## Electron affinity, band gap and ionisation energy in a set of sheets that contain platinum

The table below lists the electron affinity, band gap and ionisation energy of 9 sheets that contain platinum, all calculated with LDA in GPAW 26.7.0. Before these calculations, the crystal structures had been relaxed with PBE+D3(BJ).

| crystal | form | electron affinity (eV) | band gap (eV) | ionisation energy (eV) |
|---|---|---|---|---|
| HfPt2Se6 | 2 layers | 4.957 | 0.50 | 5.5 |
| PtSnS4 | 3 layers | 5.204 | 0.98 | 6.2 |
| PtS2 | parallel, S over Pt | 5.014 | 1.08 | 6.1 |
| Pt2SnSe6 | 2 layers | 4.947 | 0.41 | 5.4 |
| Pt3Se4S2 | 2 layers | 4.934 | 0.31 | 5.2 |
| PtPBr | 3 layers | 4.908 | 0.45 | 5.4 |
| PtSnSe4 | single layer | 4.815 | 0.79 | 5.6 |
| PtTe2 | turned 180°, Te over Te | 4.389 | 0.34 | 4.7 |
| TiPtSnSe6 | single layer | 5.085 | 0.40 | 5.5 |

The band gap ranges from 0.31 eV for Pt3Se4S2 up to 1.08 eV for PtS2. Crystals with a larger band gap mostly also have a higher ionisation energy. PtPBr and TiPtSnSe6 depart from this pattern. The band gap is larger for PtPBr (0.45 eV) than for TiPtSnSe6 (0.40 eV), yet the ionisation energy of PtPBr, at 5.4 eV, is lower than the 5.5 eV found for TiPtSnSe6. On average, the band gap is 0.79 eV for the 3 crystals that contain sulfur and 0.48 eV for the rest.